All 10 point defects in crystals that contain tantalum in the table were run with PBE+D3(BJ) in GPAW 26.7.0, and the columns give density of states near the Fermi level, distance to the site's neighbours and change in volume per atom.

| crystal | crystal structure | defect | DOS within 0.4 eV of the Fermi level (states/eV per atom) | mean distance to neighbours (Å) | change in volume (%) |
|---|---|---|---|---|---|
| TaW3Te2S6 | P3m1 | Sb-doped, cell of 36 atoms | 0.188 | 3.146 | -0.4 |
| TaW2MoS8 | Pmm2 | Bi-doped, cell of 24 atoms | 0.191 | 2.645 | 5.8 |
| TaSn2SeS5 | P3m1 | Br-doped, cell of 36 atoms | 0.204 | 2.807 | 1.9 |
| TaWSe2S2 | P3m1 | Br-doped, cell of 24 atoms | 0.255 | 2.668 | 1.5 |
| TaWMo2Se8 | P-6m2 | 25% Sb | 0.263 | 2.768 | 2.9 |
| TaW3S8 | P-6m2 | 12.5% Sb | 0.298 | 2.904 | 2.5 |
| TaS2 | CdI2 type | 25% Sc | 0.314 | 2.516 | 4.1 |
| TaMo3Se2S6 | Pm | 16.7% As | 0.368 | 2.590 | 0.4 |
| TaMoSe3S | P3m1 | 16.7% P | 0.421 | 2.457 | -1.7 |
| TaMoSe2S2 | P3m1 | Al-doped, cell of 24 atoms | 0.579 | 2.506 | 1.6 |

- In general, a higher density of states near the Fermi level goes with a smaller distance to the site's neighbours in this table.
- Compare TaW3S8 with 12.5% Sb with Bi-doped TaW2MoS8: TaW3S8 with 12.5% Sb has the higher density of states near the Fermi level, 0.298 states/eV per atom against 0.191 states/eV per atom, while its distance to the site's neighbours of 2.904 Å is larger than the 2.645 Å of Bi-doped TaW2MoS8.
- The highest density of states near the Fermi level in the table belongs to Al-doped TaMoSe2S2 at 0.579 states/eV per atom, and the lowest to Sb-doped TaW3Te2S6 at 0.188 states/eV per atom.